Calculations with the unnamed code at the DD-r2SCANH level have now been completed for 7 point defects in crystals that contain magnesium, and the table gives their gap between filled and empty levels and maximum atomic spin moment. Before these calculations, all structures were relaxed with r2SCAN.

```json
[
  {"crystal": "Mg6NiO8", "crystal structure": "Fm-3m", "defect": "Li interstitial, cell of 61 atoms", "gap between filled and empty levels (eV)": 3.360, "max. spin moment of an atom (μB)": 1.034},
  {"crystal": "MgO", "crystal structure": "rock salt", "defect": "Rh-doped, cell of 54 atoms", "gap between filled and empty levels (eV)": 4.809, "max. spin moment of an atom (μB)": 0.778},
  {"crystal": "MgCN2", "crystal structure": "R-3m", "defect": "In-doped, cell of 64 atoms", "gap between filled and empty levels (eV)": 2.154, "max. spin moment of an atom (μB)": 0.286},
  {"crystal": "Mg2GaCuSe4", "crystal structure": "I-42m", "defect": "As-doped, cell of 40 atoms", "gap between filled and empty levels (eV)": 1.103, "max. spin moment of an atom (μB)": 0.284},
  {"crystal": "MgSiP2", "crystal structure": "I-42d", "defect": "Ge-doped, cell of 40 atoms", "gap between filled and empty levels (eV)": 1.398, "max. spin moment of an atom (μB)": 0.261},
  {"crystal": "MgGeP2", "crystal structure": "I-42d", "defect": "Sn-doped, cell of 32 atoms", "gap between filled and empty levels (eV)": 1.095, "max. spin moment of an atom (μB)": 0.241},
  {"crystal": "MgO2", "crystal structure": "Pa-3", "defect": "Y-doped, cell of 48 atoms", "gap between filled and empty levels (eV)": 0.000, "max. spin moment of an atom (μB)": 0.086}
]
```

Crystals with a larger gap between filled and empty levels mostly have a larger maximum atomic spin moment as well, though not in every case. Against this trend, Rh-doped MgO has a larger gap between filled and empty levels than the Li interstitial in Mg6NiO8 (4.809 eV and 3.360 eV), but its maximum atomic spin moment of 0.778 μB is smaller than the 1.034 μB of the Li interstitial in Mg6NiO8. Among these crystals, Rh-doped MgO has the largest gap between filled and empty levels (4.809 eV) and Y-doped MgO2 the smallest (0.000 eV).